Calculated density, minimum direct gap and mean nearest-neighbour distance of crystals that contain aluminium

We look at the density, minimum direct gap and mean nearest-neighbour distance of 16 crystals that contain aluminium. The numbers are calculated, not measured. The method is PBEsol+D3(BJ), and the program is GPAW. Note the difference in origin: the mean atomic mass is set by the formula, while the other values are calculated.

```
crystal	structure	density (g/cm³)	mean atomic mass (u)	minimum direct gap (eV)	mean nearest-neighbour distance (Å)
LiAlO2	Cmmm	2.6	16.48	4.077	1.81
AlAuO2	P6_3/mmc	9.6	63.99	1.720	1.96
AlBiO3	cubic perovskite	9.0	56.79	1.877	2.02
AlBP2	R3m	2.7	24.93	1.522	2.06
Al2BP3	P3m1	2.6	26.28	1.267	2.16
Al2GaAsP2	I-4m2	3.5	43.43	1.621	2.37
Al2InP3	P3m1	3.4	43.62	1.991	2.37
Al3AsP2	I-4m2	2.9	36.30	1.710	2.37
AlInP2	R3m	3.8	50.94	1.698	2.39
AlAgSe2	I-42d	5.2	73.20	1.153	2.43
Al2InAs2P	I-4m2	4.2	58.27	1.261	2.44
GaAlAs2	R3m	4.6	61.64	0.979	2.44
AlInSbP	Pmm2	4.7	73.63	0.385	2.49
Al3Sb2As	I-4m2	4.2	66.56	0.942	2.55
AlAgTe2	I-42d	5.6	97.51	1.238	2.63
AlSb	wurtzite	4.4	74.37	1.062	2.63
```

Crystals with a larger minimum direct gap mostly have a smaller mean nearest-neighbour distance. This is a tendency, not a strict rule. Compare Al2InP3 with AlBP2. The minimum direct gap of Al2InP3 is larger, 1.991 eV against 1.522 eV. But the mean nearest-neighbour distance of Al2InP3 is larger, 2.37 Å against 2.06 Å. The largest minimum direct gap in the table is that of LiAlO2. The smallest is that of AlInSbP.